# Densities of states near the Fermi level for a set of crystals of four elements

The densities of states near the Fermi level were calculated for 15 crystals of four elements. The method is MS2. The program is GPAW 26.7.0. Relaxation of the structures was done earlier, with r2SCAN. Note on the mean atomic mass: it is taken from the formula. It was not calculated.

```json
[
  {"crystal": "Ce2GaSb4As", "structure": "I4mm", "DOS within 0.2 eV of the Fermi level (states/eV per atom)": 0.868, "mean atomic mass (u)": 113.99},
  {"crystal": "BaCaPd4Bi4", "structure": "I4/mmm", "DOS within 0.2 eV of the Fermi level (states/eV per atom)": 0.463, "mean atomic mass (u)": 143.90},
  {"crystal": "TiPtSiGe", "structure": "Pmn2_1", "DOS within 0.2 eV of the Fermi level (states/eV per atom)": 0.453, "mean atomic mass (u)": 85.92},
  {"crystal": "TiNiGePb", "structure": "Pmn2_1", "DOS within 0.2 eV of the Fermi level (states/eV per atom)": 0.389, "mean atomic mass (u)": 96.60},
  {"crystal": "HfTaNb2C4", "structure": "Cmmm", "DOS within 0.2 eV of the Fermi level (states/eV per atom)": 0.319, "mean atomic mass (u)": 74.16},
  {"crystal": "BaCaPd4As4", "structure": "I4/mmm", "DOS within 0.2 eV of the Fermi level (states/eV per atom)": 0.317, "mean atomic mass (u)": 90.28},
  {"crystal": "Ti2WSi2Ge4", "structure": "C2", "DOS within 0.2 eV of the Fermi level (states/eV per atom)": 0.293, "mean atomic mass (u)": 69.58},
  {"crystal": "Al4CoNiPt2", "structure": "Pm", "DOS within 0.2 eV of the Fermi level (states/eV per atom)": 0.291, "mean atomic mass (u)": 76.96},
  {"crystal": "CoNiPt2Si4", "structure": "Pm", "DOS within 0.2 eV of the Fermi level (states/eV per atom)": 0.288, "mean atomic mass (u)": 77.52},
  {"crystal": "Sr2CuWO6", "structure": "Fm-3m", "DOS within 0.2 eV of the Fermi level (states/eV per atom)": 0.204, "mean atomic mass (u)": 51.86},
  {"crystal": "Ba2VBiN4", "structure": "P4mm", "DOS within 0.2 eV of the Fermi level (states/eV per atom)": 0.163, "mean atomic mass (u)": 73.83},
  {"crystal": "BaTaPO2", "structure": "P4/mmm", "DOS within 0.2 eV of the Fermi level (states/eV per atom)": 0.159, "mean atomic mass (u)": 76.25},
  {"crystal": "Al3SbPN", "structure": "Cm", "DOS within 0.2 eV of the Fermi level (states/eV per atom)": 0.137, "mean atomic mass (u)": 41.28},
  {"crystal": "AlBSbAs", "structure": "R3m", "DOS within 0.2 eV of the Fermi level (states/eV per atom)": 0.122, "mean atomic mass (u)": 58.62},
  {"crystal": "WMoSi3Ge", "structure": "Amm2", "DOS within 0.2 eV of the Fermi level (states/eV per atom)": 0.087, "mean atomic mass (u)": 72.78}
]
```

Crystals with a higher mean atomic mass mostly have a higher density of states near the Fermi level. The tendency does not hold for BaTaPO2 and Ti2WSi2Ge4. The mean atomic mass of BaTaPO2 is higher (76.25 u, against 69.58 u for Ti2WSi2Ge4). Its density of states near the Fermi level is lower (0.159 states/eV per atom, against 0.293 states/eV per atom). The largest value of the density of states near the Fermi level is 0.868 states/eV per atom, for Ce2GaSb4As. The smallest is 0.087 states/eV per atom, for WMoSi3Ge.